## A table of effective electron mass and minimum direct gap for crystals that contain oxygen

Using VASP 6.6.1 with PBE, I calculated the effective electron mass and minimum direct gap of 9 crystals that contain oxygen, and these are the values. The crystal structures had been relaxed with PBEsol before these calculations.

| crystal | electron mass (mₑ) | minimum direct gap (eV) |
|---|---|---|
| HfSiO4 (P2) | 0.593 | 4.739 |
| MgSc4ZnO8 (F-43m) | 0.574 | 3.645 |
| Ba2ScSbO6 (P4/mmm) | 0.362 | 0.791 |
| CaZn3O4 (R3m) | 0.220 | 1.091 |
| Ba2ZrPbO6 (Fm-3m) | 0.372 | 2.443 |
| GaInO3 (Cm) | 0.185 | 1.329 |
| BaSrTi2O6 (Fm-3m) | 0.571 | 1.824 |
| La2YScO6 (P2_1/c) | 1.528 | 4.265 |
| Si3CO8 (C2) | 0.528 | 5.947 |

As a tendency, I see a larger effective electron mass in the crystals whose minimum direct gap is larger. Compared with Ba2ScSbO6, GaInO3 has a larger minimum direct gap (1.329 eV against 0.791 eV) and still an effective electron mass that is smaller (0.185 mₑ against 0.362 mₑ). The mean effective electron mass is 0.821 mₑ for the 3 crystals that contain scandium and 0.411 mₑ for the remaining ones. La2YScO6 has the largest effective electron mass in the table (1.528 mₑ), and GaInO3 has the smallest effective electron mass (0.185 mₑ).